Values of bulk modulus, volume per atom and product of resistivity and mean free path calculated for crystals that contain palladium

The table lists the bulk modulus, volume per atom and product of resistivity and mean free path of 8 crystals that contain palladium, calculated with PBE in Quantum ESPRESSO 7.5. The mean atomic mass requires no calculation, since the formula alone fixes it.

| crystal | mean atomic mass (u) | bulk modulus (GPa) | volume per atom (Å³) | resistivity × mean free path (×10⁻¹⁶ Ω m²) |
|---|---|---|---|---|
| BePd (CsCl type) | 57.72 | 175.79 | 11.3 | 7.797 |
| Cu3Pd (Cu3Au type) | 74.26 | 147.12 | 12.8 | 8.202 |
| CuPd3 (Cu3Au type) | 95.70 | 164.52 | 14.6 | 6.298 |
| PdIr (P4/mmm) | 149.32 | 256.39 | 14.8 | 5.008 |
| PdPt (P4/mmm) | 150.75 | 213.74 | 15.4 | 4.273 |
| MgPd (CsCl type) | 65.36 | 95.82 | 16.1 | 8.204 |
| InPd (CsCl type) | 110.62 | 114.90 | 18.0 | 8.937 |
| CaPd (CsCl type) | 73.25 | 56.07 | 22.1 | 16.822 |

Crystals with a larger product of resistivity and mean free path tend to have a lower bulk modulus. The trend does not hold for BePd relative to CuPd3. The product of resistivity and mean free path is larger for BePd (7.797 ×10⁻¹⁶ Ω m²) than for CuPd3 (6.298 ×10⁻¹⁶ Ω m²), while the bulk modulus is higher for BePd (175.79 GPa) than for CuPd3 (164.52 GPa).